# Calculated transverse speed of sound, formation energy and volume per atom of crystals of space group C2/c

Below are 9 crystals of space group C2/c, each with its transverse speed of sound, formation energy and volume per atom as calculated with PBE in the unnamed code.

```
crystal	transverse speed of sound (km/s)	formation energy (eV/atom)	volume per atom (Å³)
SrCa2	1.86	0.0145	46.152
Sr2Ca	1.61	0.0135	50.343
NaLiAg2O2	1.81	-0.8467	14.786
BaCuAgO2	1.73	-1.2566	18.095
BaNaCuO2	1.61	-1.5443	18.098
Ba2MnO3	2.31	-2.1877	18.181
ScNbO4	3.11	-3.0358	11.263
ScTaO4	2.84	-3.1244	11.311
YTaO4	3.02	-3.2572	12.542
```

The table shows a tendency for the volume per atom to decrease as the transverse speed of sound increases. SrCa2 departs from this tendency: its transverse speed of sound is higher than that of BaCuAgO2 (1.86 km/s against 1.73 km/s), yet its volume per atom is larger (46.152 Å³ against 18.095 Å³).